Transverse speed of sound and elastic constant C12 for crystals that contain titanium

We calculated the transverse speed of sound and elastic constant C12 of 10 crystals that contain titanium with PET-MAD-S 1.6, using UPET 0.3.1, and the results are listed below.

| crystal | transverse speed of sound (km/s) | C12 (GPa) |
|---|---|---|
| MgTiCu2Te4 (I-4) | 1.466 | 46 |
| Ti3Cu (Pm-3n) | 3.232 | 80 |
| TiAlWC (R3m) | 3.332 | 48 |
| Ti3Nb2Al3 (P6_3/mcm) | 3.378 | 87 |
| TiAl2Rh (P3m1) | 3.380 | 59 |
| TiAlMo2C2 (P6_3/mmc) | 4.028 | 95 |
| Ti3Nb2V2N7 (R3m) | 4.431 | 161 |
| Ti4TaC2N3 (R3m) | 4.694 | 146 |
| TiNbCN (P4/mmm) | 4.973 | 193 |
| TiSi2C3 (P3m1) | 5.809 | 95 |

Among these crystals, TiNbCN has the highest elastic constant C12 (193 GPa) and MgTiCu2Te4 the lowest (46 GPa). Crystals with a higher elastic constant C12 tend to have a higher transverse speed of sound as well, though not in every case. Compare Ti3Nb2V2N7 with TiSi2C3: Ti3Nb2V2N7 has a higher elastic constant C12 (161 GPa versus 95 GPa), and still its transverse speed of sound of 4.431 km/s is lower than the 5.809 km/s of TiSi2C3. Crystals that contain nitrogen (3 of them) have a mean elastic constant C12 of 167 GPa, whereas the other crystals average 73 GPa.